## The band gaps of crystals of space group R3m that contain sulfur

The following table lists 16 crystals of space group R3m that contain sulfur together with their band gaps, values that were obtained from LDA calculations carried out in GPAW. The crystal structures used in these calculations had previously been relaxed with PBE. Whereas the other quantities were calculated, the mean atomic mass is obtained directly from the formula of each crystal.

| crystal | mean atomic mass (u) | band gap (eV) |
|---|---|---|
| NaNbS3 | 42.4 | 0.4 |
| MgCr4S8 | 37.6 | 0.0 |
| Cd2SeS | 84.0 | 0.3 |
| SnPbTeS | 121.4 | 0.2 |
| CdZnS2 | 60.5 | 1.0 |
| Mg3ZnSe3S | 50.9 | 1.9 |
| Mg2SeS | 39.9 | 2.4 |
| Tl3AsS3 | 112.0 | 1.1 |
| CdHgTeS | 118.2 | 0.0 |
| CdHgSeS | 106.0 | 0.0 |
| ZnCd3Se3S | 83.9 | 0.4 |
| ZnHg3Se3S | 117.0 | 0.0 |
| Tl3SbS3 | 118.7 | 1.4 |
| ZnPb3Se3S | 119.5 | 0.8 |
| KNbS3 | 45.6 | 0.4 |
| Zn2SeS | 60.4 | 1.1 |

The mean band gap is 1.4 eV among the 3 crystals that contain magnesium and 0.5 eV among those that do not. The band gap offers little guidance as to the mean atomic mass here, since the two show no clear connection across the table.